Computed mean nearest-neighbour distance and Fermi velocity across crystals that contain nickel

The table below lists mean nearest-neighbour distance and Fermi velocity for 11 crystals that contain nickel, all calculated with LAK in VASP.

```
crystal                mean nearest-neighbour distance (Å)  mean Fermi velocity (×10⁵ m/s)
NiSb (NiAs type)                                      2.64                            6.45
AlNi2Ag (F-43m)                                       2.60                            5.55
Fe2NiSn (F-43m)                                       2.64                            5.19
NiRu (R-3m)                                           2.61                            4.13
Fe2Ni (antifluorite)                                  2.42                            4.08
TaAlNi2 (Heusler)                                     2.60                            3.67
AlNi3 (Cu3Au type)                                    2.53                            3.46
GaNi3 (Cu3Au type)                                    2.55                            3.19
NbNiSi (half-Heusler)                                 2.48                            3.19
TiNiSb (half-Heusler)                                 2.59                            2.81
VNiSi (half-Heusler)                                  2.38                            1.63
```

Crystals with a higher Fermi velocity mostly have a larger mean nearest-neighbour distance as well, though not in every case. Fe2Ni goes against this: its Fermi velocity is higher than that of TiNiSb (4.08 ×10⁵ m/s against 2.81 ×10⁵ m/s), yet its mean nearest-neighbour distance is smaller, 2.42 Å against 2.59 Å.